The table below lists the band gap and electronic permittivity of 9 crystals that contain oxygen, all calculated with PBE+D3(BJ) in VASP.

```
crystal     structure  band gap (eV)  electronic relative permittivity
Sb2IBrO2         P4mm          1.235                               8.3
Bi4BrCl3O4       I4mm          2.473                               6.3
YIO            P4/nmm          3.413                               4.9
YAlO3            P3m1          2.841                               4.0
Mg3PbO4          I4mm          2.649                               3.9
TeO3             C2/m          2.060                               3.7
CaMgH4O4         C2/m          4.135                               2.7
LiHO           P2_1/m          4.567                               2.7
H2O          I4_1/amd          5.366                               2.4
```

Among these crystals, H2O has the largest band gap (5.366 eV). The smallest value, 1.235 eV, is found for Sb2IBrO2. Next, compare electronic permittivity and band gap. In this table, a higher electronic permittivity usually goes along with a smaller band gap.

Exceptions do occur, such as YIO compared with TeO3. With 4.9 against 3.7, YIO has the higher electronic permittivity, but its band gap (3.413 eV) is larger than that of TeO3 (2.060 eV). Of the crystals listed, 3 contain hydrogen. Their mean band gap is 4.689 eV, while the others have a mean of 2.445 eV.